The table below lists volume per atom, minimum direct gap and effective electron mass for 12 crystals of space group I-4m2, all calculated at the PBEsol level with GPAW 26.7.0.

| crystal | volume per atom (Å³) | minimum direct gap (eV) | electron mass (mₑ) |
|---|---|---|---|
| SiO2 | 21.395 | 5.787 | 0.634 |
| Zn3TeSe2 | 24.104 | 1.012 | 0.087 |
| Zn2CdS3 | 20.915 | 1.552 | 0.149 |
| Zn3Te2S | 24.726 | 1.042 | 0.106 |
| Sc2AlN3 | 12.909 | 2.333 | 0.643 |
| MgHg2S3 | 24.512 | 0.526 | 0.084 |
| KInF4 | 16.623 | 4.084 | 0.698 |
| KAlF4 | 15.414 | 6.449 | 0.581 |
| KGaF4 | 15.925 | 4.891 | 0.682 |
| ZrHf2SiO8 | 12.020 | 4.227 | 0.574 |
| Ca4SbBr2N | 25.941 | 1.466 | 0.417 |
| ZrHfSi2O8 | 10.891 | 5.141 | 1.895 |

Ranked by effective electron mass, ZrHfSi2O8 stands at the top with 1.895 mₑ and MgHg2S3 at the bottom with 0.084 mₑ. With some exceptions, the crystals whose effective electron mass is larger also show a larger minimum direct gap. For KInF4 and KAlF4, things go the other way: KInF4 leads in effective electron mass with 0.698 mₑ against 0.581 mₑ, but its minimum direct gap is smaller, at 4.084 eV compared with 6.449 eV.